**Calculated lattice parameter a, Young's modulus, longitudinal speed of sound and Debye temperature for a set of crystals of space group R3 that contain germanium**

The table lists the lattice parameter a, Young's modulus, longitudinal speed of sound and Debye temperature of 9 crystals of space group R3 that contain germanium, calculated at the SevenNet-0+D3(BJ) level with SevenNet.

| crystal | a (Å) | Young's modulus (GPa) | longitudinal speed of sound (km/s) | elastic Debye temperature (K) |
|---|---|---|---|---|
| Sr2CaGa3Ge3H3 | 7.234 | 43.3 | 3.7 | 230.0 |
| SrCa2Ga3Ge3H3 | 7.170 | 46.1 | 4.0 | 245.1 |
| Ru4SiGe3 | 6.810 | 112.3 | 4.6 | 285.6 |
| Cd2SiGeO6 | 5.041 | 138.4 | 6.1 | 426.4 |
| ZnCdSiGeO6 | 4.985 | 138.1 | 6.2 | 447.4 |
| Mg2HfGeO6 | 5.154 | 196.6 | 6.4 | 531.2 |
| MgCdGe2O6 | 5.081 | 177.4 | 6.5 | 512.1 |
| Mg2GeSnO6 | 5.158 | 196.2 | 7.0 | 575.0 |
| Mg2SiGeO6 | 4.876 | 252.7 | 8.5 | 752.8 |

With some exceptions, the crystals with a larger lattice parameter a show a lower longitudinal speed of sound. One departure from the trend concerns Mg2GeSnO6 and Cd2SiGeO6: the lattice parameter a of Mg2GeSnO6 is larger (5.158 Å versus 5.041 Å), yet its longitudinal speed of sound (7.0 km/s) is higher than that of Cd2SiGeO6 (6.1 km/s). Likewise, MgCdGe2O6 does not follow the trend when compared with ZnCdSiGeO6: its lattice parameter a is larger (5.081 Å against 4.985 Å), whereas its longitudinal speed of sound, at 6.5 km/s, is higher than the 6.2 km/s of ZnCdSiGeO6. The lattice parameter a ranges from 4.876 Å for Mg2SiGeO6 to 7.234 Å for Sr2CaGa3Ge3H3. The mean lattice parameter a is 5.049 Å for the 6 crystals that contain oxygen and 7.071 Å for all others.